Calculated band gap, mean nearest-neighbour distance and surface energy of films that contain tellurium

For each of 8 films that contain tellurium, the table shows the band gap, mean nearest-neighbour distance and surface energy. These are calculated values (PBE, GPAW).

| crystal | crystal structure | film | band gap (eV) | mean nearest-neighbour distance (Å) | surface energy (J/m²) |
|---|---|---|---|---|---|
| ZrSnTe(100) | P4/nmm | 4.1 Å | 0.0 | 2.873 | 0.60 |
| SrTe(110) | rock salt | 4.8 Å | 2.3 | 3.176 | 0.46 |
| Pb2TeSe(11-20) | R-3m | 6.8 Å | 0.0 | 3.072 | 0.45 |
| CdSnTe2(11-20) | R-3m | 6.7 Å | 0.0 | 2.926 | 0.33 |
| Cd3Te2Se(010) | Imm2 | 20.6 Å | 0.9 | 2.730 | 0.20 |
| Cd5Te2Se3(100) | Imm2 | 4.5 Å | 1.9 | 2.638 | 0.19 |
| LiInTe2(11-20) | P3m1 | 4.6 Å | 2.1 | 2.706 | 0.17 |
| K2Te(111) | antifluorite | 14.3 Å | 2.1 | 3.541 | 0.14 |

There is no obvious link between the mean nearest-neighbour distance and the surface energy here. Of all entries, K2Te(111) has the largest mean nearest-neighbour distance (3.541 Å) and Cd5Te2Se3(100) the smallest mean nearest-neighbour distance (2.638 Å).